The 10 point defects in crystals that contain zirconium in the table below were treated with PBE in the unnamed plane-wave code, and their calculated maximum atomic spin moment, change in volume per atom and distance to the site's neighbours are listed.

| crystal | crystal structure | defect | max. spin moment of an atom (μB) | change in volume (%) | mean distance to neighbours (Å) |
|---|---|---|---|---|---|
| ZrSi2N4 | Pm | 6.25% O | 0.12 | -1.7 | 1.651 |
| Zr3Hf3N4O6 | Cm | 16.7% V | 0.80 | -1.7 | 2.082 |
| ZrO2 | P2_1/c | Nb-doped, cell of 24 atoms | 0.39 | -0.9 | 2.138 |
| Zr4HfO10 | I4/m | V-doped, cell of 60 atoms | 0.90 | -0.8 | 2.135 |
| ZrOs | CsCl type | 12.5% Co | 1.16 | -0.7 | 2.823 |
| Zr3HfO8 | Pmm2 | 12.5% F | 0.14 | -0.3 | 2.150 |
| La4Zr3HfO14 | R-3m | F-doped, cell of 44 atoms | 0.08 | -0.1 | 2.263 |
| ZrTiPb2O6 | P4mm | In-doped, cell of 30 atoms | 0.17 | 0.3 | 2.324 |
| ZrZnF6 | Fm-3m | 4.17% O | 0.75 | 0.4 | 2.032 |
| ZrTi3O8 | C222 | N-doped, cell of 36 atoms | 0.54 | 0.4 | 2.077 |

At 1.16 μB, the maximum atomic spin moment of ZrOs with 12.5% Co is the largest in the set. The smallest value, 0.08 μB, belongs to F-doped La4Zr3HfO14. The change in volume per atom gives no useful indication of the maximum atomic spin moment for the crystals listed here.